## How aluminium-doped crystals compare in substitution energy, change in volume per atom and distance to the site's neighbours

Here are 11 aluminium-doped crystals, each with its substitution energy, change in volume per atom and distance to the site's neighbours. The numbers come from calculations with MACE-MPA-0, run in MACE 0.3.16.

| crystal | crystal structure | defect | substitution energy (eV) | change in volume (%) | mean distance to neighbours (Å) |
|---|---|---|---|---|---|
| InGaZnO4 | R3m | Al-doped, cell of 28 atoms | -3.31 | -0.915 | 1.83 |
| Sc4GaN5 | R-3m | Al-doped, cell of 40 atoms | -2.05 | -0.436 | 2.13 |
| Mg5Zn3O8 | C2/m | Al-doped, cell of 32 atoms | -1.77 | 0.331 | 1.97 |
| Nb3In | Pm-3n | Al-doped, cell of 32 atoms | -0.90 | -0.861 | 2.86 |
| Zn2CdHgS4 | P3m1 | Al-doped, cell of 32 atoms | -0.40 | 0.261 | 2.33 |
| Co3NiSi8 | Pm-3m | Al-doped, cell of 24 atoms | -0.09 | 0.781 | 2.39 |
| ZrTiSi4 | Amm2 | Al-doped, cell of 30 atoms | 0.24 | 0.370 | 2.77 |
| Mg2Si | antifluorite | Al-doped, cell of 48 atoms | 0.41 | -0.640 | 2.64 |
| FeCoNi2B4 | Pm | Al-doped, cell of 32 atoms | 0.85 | 1.246 | 2.24 |
| Zr2HfSiO8 | I-4 | Al-doped, cell of 48 atoms | 1.26 | 1.981 | 1.81 |
| CoNiPt2Si4 | Pm | Al-doped, cell of 32 atoms | 1.60 | 1.654 | 2.60 |

Al-doped Zr2HfSiO8 has the largest change in volume per atom in the table. The smallest belongs to Al-doped InGaZnO4. The change in volume per atom and the substitution energy mostly move together. A larger change in volume per atom usually comes with a higher substitution energy.

Compare Al-doped Mg5Zn3O8 with Al-doped Mg2Si. The change in volume per atom is 0.331 % for Al-doped Mg5Zn3O8 and -0.640 % for Al-doped Mg2Si. The substitution energy is -1.77 eV for Al-doped Mg5Zn3O8 and 0.41 eV for Al-doped Mg2Si. So Al-doped Mg5Zn3O8 has the larger change in volume per atom but the lower substitution energy. The tendency also breaks down for Al-doped Sc4GaN5 and Al-doped Nb3In. With -0.436 %, Al-doped Sc4GaN5 has a larger change in volume per atom than Al-doped Nb3In, which has -0.861 %. Even so, the substitution energy of Al-doped Sc4GaN5 is lower, at -2.05 eV versus -0.90 eV. On average, the change in volume per atom is 1.227 % for the 3 crystals that contain cobalt. For the rest, it is 0.011 %.